## The change in volume per atom and maximum gap near the Fermi level of point defects in crystals that contain bismuth

In this example, the unnamed code and PBEsol were used to calculate the change in volume per atom and maximum gap near the Fermi level for 9 point defects in crystals that contain bismuth, and the results are collected in the table below.

| crystal | crystal structure | defect | change in volume (%) | max. gap near the Fermi level (eV) |
|---|---|---|---|---|
| La3Au3Bi4 | I-43d | Cd-doped, cell of 40 atoms | 0.7 | 0.4 |
| InAg2BiS4 | Pmn2_1 | 12.5% Cl | 0.5 | 0.7 |
| InBiC3N6 | R3c | Si-doped, cell of 44 atoms | -4.8 | 1.2 |
| Bi2O3 | P31c | 12.5% Cd | -2.0 | 1.6 |
| BiVO4 | I4_1/a | 3.12% S | 2.7 | 1.6 |
| Sr2ScBiO6 | R-3 | Lu-doped, cell of 40 atoms | 0.7 | 1.9 |
| YCd2BiBr2O4 | Pm | 25% S | -2.7 | 2.4 |
| NaTi2BiO6 | R3 | 12.5% Nb | 0.6 | 2.5 |
| Bi2S3O12 | C2/c | Ge-doped, cell of 34 atoms | -0.3 | 2.9 |

The largest maximum gap near the Fermi level belongs to Ge-doped Bi2S3O12, at 2.9 eV. At the other end sits Cd-doped La3Au3Bi4, whose maximum gap near the Fermi level of 0.4 eV is the smallest in the table. Comparing maximum gap near the Fermi level and change in volume per atom in this table, no clear relation between the two appears. Splitting the table into two groups helps. Those that contain oxygen, 6 crystals in all, average 2.1 eV in maximum gap near the Fermi level, compared with 0.8 eV for the rest.